Listed here are the band gaps of 8 crystals of space group Fm-3m that contain magnesium, as obtained from r2SCAN calculations run in VASP 6.6.1. Before these calculations, all structures were relaxed with PBEsol. One column, the mean atomic mass, comes from the formula rather than from the calculations.

| crystal | mean atomic mass (u) | band gap (eV) |
|---|---|---|
| Li6MgCl8 | 23 | 7.050 |
| Mg2ZrTiO6 | 28 | 1.877 |
| LaMg2NbO6 | 38 | 0.825 |
| MgZn7O8 | 38 | 1.748 |
| Ca2MgOsO6 | 39 | 0.000 |
| MgSc6CdC2 | 43 | 0.000 |
| Sr2MgOsO6 | 49 | 0.000 |
| LaMg3 | 53 | 0.000 |

There is a tendency for the mean atomic mass to be lower when the band gap is larger.